For 14 crystals of space group I4/mmm, bulk modulus and elastic constant C44 were calculated with PET-OMAD-S in UPET 0.3.1 and are tabulated below.

| crystal | bulk modulus (GPa) | C44 (GPa) |
|---|---|---|
| Zr4P4C | 89.8 | 3.69 |
| K3BrCl2 | 16.8 | 5.56 |
| BaCaPd4Sb4 | 70.8 | 17.58 |
| Au2Sn | 105.1 | 19.35 |
| Cd2SnSe3 | 63.5 | 19.48 |
| Ca2As | 41.2 | 29.25 |
| Al4Cu | 83.7 | 31.22 |
| BaIr2P2 | 97.7 | 39.32 |
| Al4Pt | 100.7 | 40.26 |
| Al6Cu2Ru | 107.5 | 45.74 |
| Ta4VC5 | 299.2 | 121.06 |
| Y2Sc2AlN5 | 177.3 | 127.57 |
| Hf2NbC3 | 247.2 | 132.34 |
| Sc3AlN4 | 214.5 | 174.27 |

Extremes of elastic constant C44: Sc3AlN4 at 174.27 GPa and Zr4P4C at 3.69 GPa. Bulk modulus and elastic constant C44 tend to increase together across the table. Compared with Ca2As, Zr4P4C has a higher bulk modulus, 89.8 GPa against 41.2 GPa, but a lower elastic constant C44, 3.69 GPa against 29.25 GPa.